The table lists the formation energy and mean nearest-neighbour distance of 19 crystals of three elements, calculated with PBEsol in VASP 6.6.1. The column for mean atomic mass is derived from the formula alone.

<table>
<tr><th>crystal</th><th>mean atomic mass (u)</th><th>formation energy (eV/atom)</th><th>mean nearest-neighbour distance (Å)</th></tr>
<tr><td>TiTa2Co9 (R3m)</td><td>78.35</td><td>-0.276</td><td>2.446</td></tr>
<tr><td>CoWSi4 (P4/mmm)</td><td>59.19</td><td>-0.293</td><td>2.337</td></tr>
<tr><td>Sb4TeSe (P-3m1)</td><td>115.60</td><td>-0.078</td><td>2.933</td></tr>
<tr><td>Be4CdSe5 (I-4m2)</td><td>54.33</td><td>-0.710</td><td>2.273</td></tr>
<tr><td>AlGaSe3 (R-3c)</td><td>66.72</td><td>-0.519</td><td>2.396</td></tr>
<tr><td>MnHgS2 (P3m1)</td><td>79.91</td><td>-0.280</td><td>2.417</td></tr>
<tr><td>Mn3AgN (P-4m2)</td><td>57.34</td><td>-0.167</td><td>2.075</td></tr>
<tr><td>Au2SeO2 (I4/mmm)</td><td>100.98</td><td>0.478</td><td>2.357</td></tr>
<tr><td>ZrHf4N5 (R-3m)</td><td>87.52</td><td>-1.983</td><td>2.241</td></tr>
<tr><td>Lu3AlO6 (R-3)</td><td>64.79</td><td>-3.504</td><td>2.009</td></tr>
<tr><td>LuYN2 (P4/mmm)</td><td>72.97</td><td>-1.962</td><td>2.389</td></tr>
<tr><td>TiSnO3 (P4mm)</td><td>42.91</td><td>-2.392</td><td>1.953</td></tr>
<tr><td>Lu2Ga8Co (P4/mmm)</td><td>87.88</td><td>-0.505</td><td>2.688</td></tr>
<tr><td>HfGeO4 (Cmmm)</td><td>52.52</td><td>-2.645</td><td>1.937</td></tr>
<tr><td>VFeC (P3m1)</td><td>39.60</td><td>-0.183</td><td>1.928</td></tr>
<tr><td>Cu3AuSn4 (Pmma)</td><td>107.81</td><td>-0.085</td><td>2.638</td></tr>
<tr><td>LiNiO2 (C2/m)</td><td>24.41</td><td>-1.358</td><td>1.943</td></tr>
<tr><td>ScVZn2 (P4/mmm)</td><td>56.66</td><td>-0.069</td><td>2.690</td></tr>
<tr><td>Ta3V7C6 (P-62m)</td><td>60.72</td><td>-0.289</td><td>2.192</td></tr>
</table>

The mean nearest-neighbour distance ranges from 1.928 Å for VFeC to 2.933 Å for Sb4TeSe. The mean atomic mass follows the mean nearest-neighbour distance in most cases: a larger mean nearest-neighbour distance, a higher mean atomic mass. Compare ScVZn2 and ZrHf4N5: mean nearest-neighbour distance 2.690 Å and 2.241 Å, mean atomic mass 56.66 u and 87.52 u. Despite the larger mean nearest-neighbour distance, ScVZn2 has the lower mean atomic mass. CoWSi4 and Au2SeO2 are close in mean nearest-neighbour distance, at 2.337 Å and 2.357 Å, yet their mean atomic mass differs markedly, 59.19 u for CoWSi4 and 100.98 u for Au2SeO2.